The table lists layer spacing, interlayer binding energy, band gap and mean nearest-neighbour distance for 11 sheets that contain sulfur. All values were calculated with r2SCAN+D3(BJ) in VASP.

| crystal | form | layer spacing (Å) | binding energy of the two layers (J/m²) | band gap (eV) | mean nearest-neighbour distance (Å) |
|---|---|---|---|---|---|
| In2SeS | parallel, S over Se | 9.050 | 0.1511 | 1.8 | 2.5828 |
| GaS | parallel, S over S | 8.414 | 0.1706 | 2.6 | 2.3265 |
| Bi2S3 | parallel, S over S | 10.210 | 0.1734 | 1.3 | 2.7720 |
| GaInS2 | turned 180°, S over a hollow | 7.973 | 0.2512 | 1.9 | 2.4288 |
| GaInSeS | turned 180°, Se over In | 8.147 | 0.2526 | 1.7 | 2.4907 |
| SnS2 | parallel, S over Sn | 6.035 | 0.2569 | 1.8 | 2.5666 |
| SnSeS | parallel, Se over Sn | 6.205 | 0.2586 | 1.0 | 2.6263 |
| HfSeS | parallel, Se over Hf | 6.193 | 0.2874 | 1.0 | 2.5792 |
| SnTeS | parallel, Te over Sn | 6.437 | 0.2963 | 0.0 | 2.7272 |
| MoTeS | turned 180°, Te over S | 7.188 | 0.3023 | 0.0 | 2.5193 |
| TaS2 | parallel, S over a deeper S | 5.932 | 0.4451 | 0.0 | 2.4661 |

Of all entries, Bi2S3 has the largest layer spacing (10.210 Å) and TaS2 the smallest (5.932 Å). A tendency is seen: as the interlayer binding energy rises, the layer spacing mostly falls.

Compare MoTeS (interlayer binding energy 0.3023 J/m², layer spacing 7.188 Å) with SnS2 (interlayer binding energy 0.2569 J/m², layer spacing 6.035 Å). MoTeS has the higher interlayer binding energy, yet the larger layer spacing. A close match in interlayer binding energy is found for GaS and Bi2S3, at 0.1706 J/m² and 0.1734 J/m². In layer spacing they are clearly apart, at 8.414 Å and 10.210 Å. Averaged over the 3 crystals that contain tin, the layer spacing is 6.226 Å. Over the remaining crystals it is 7.888 Å.